### Minimum direct gap and effective electron mass of crystals of three elements

Calculated values only: minimum direct gap and effective electron mass of 14 crystals of three elements, obtained with CP2K 2026.2 at the PBE+D3 level. The crystal structures were relaxed beforehand with PBE.

```json
[
  {"crystal": "Ge2SnN4 (P2_1/m)", "minimum direct gap (eV)": 0.981, "electron mass (mₑ)": 0.17},
  {"crystal": "Al2InN3 (Cm)", "minimum direct gap (eV)": 1.826, "electron mass (mₑ)": 0.22},
  {"crystal": "Ag4I3Cl (Pm-3m)", "minimum direct gap (eV)": 2.104, "electron mass (mₑ)": 0.30},
  {"crystal": "BaSeS (Cc)", "minimum direct gap (eV)": 1.056, "electron mass (mₑ)": 0.30},
  {"crystal": "GaB4P5 (Cm)", "minimum direct gap (eV)": 0.627, "electron mass (mₑ)": 0.30},
  {"crystal": "Na4I3Cl (Pm-3m)", "minimum direct gap (eV)": 3.782, "electron mass (mₑ)": 0.31},
  {"crystal": "Sn4Se5S3 (Cm)", "minimum direct gap (eV)": 0.418, "electron mass (mₑ)": 0.33},
  {"crystal": "KAu3S2 (C2/m)", "minimum direct gap (eV)": 1.334, "electron mass (mₑ)": 0.38},
  {"crystal": "AlInO3 (Cc)", "minimum direct gap (eV)": 2.217, "electron mass (mₑ)": 0.38},
  {"crystal": "NaGe3P3 (Pmc2_1)", "minimum direct gap (eV)": 1.441, "electron mass (mₑ)": 0.40},
  {"crystal": "Mg3N2O8 (P2_1/c)", "minimum direct gap (eV)": 4.993, "electron mass (mₑ)": 0.50},
  {"crystal": "BaCa2F6 (Immm)", "minimum direct gap (eV)": 6.828, "electron mass (mₑ)": 0.53},
  {"crystal": "KAu2Br3 (Cmcm)", "minimum direct gap (eV)": 2.423, "electron mass (mₑ)": 0.83},
  {"crystal": "Sr3PbF8 (Cmmm)", "minimum direct gap (eV)": 5.261, "electron mass (mₑ)": 0.95}
]
```

At 6.828 eV, the minimum direct gap of BaCa2F6 is the largest in the set, while Sn4Se5S3 sits at the bottom with 0.418 eV. A larger effective electron mass tends to come with a larger minimum direct gap in this set. Sn4Se5S3 and Al2InN3 go against this: Sn4Se5S3 has the larger effective electron mass (0.33 mₑ against 0.22 mₑ), yet its minimum direct gap is smaller, 0.418 eV against 1.826 eV. Mean minimum direct gap: 0.936 eV for the 3 crystals that contain sulfur, 2.953 eV for all others.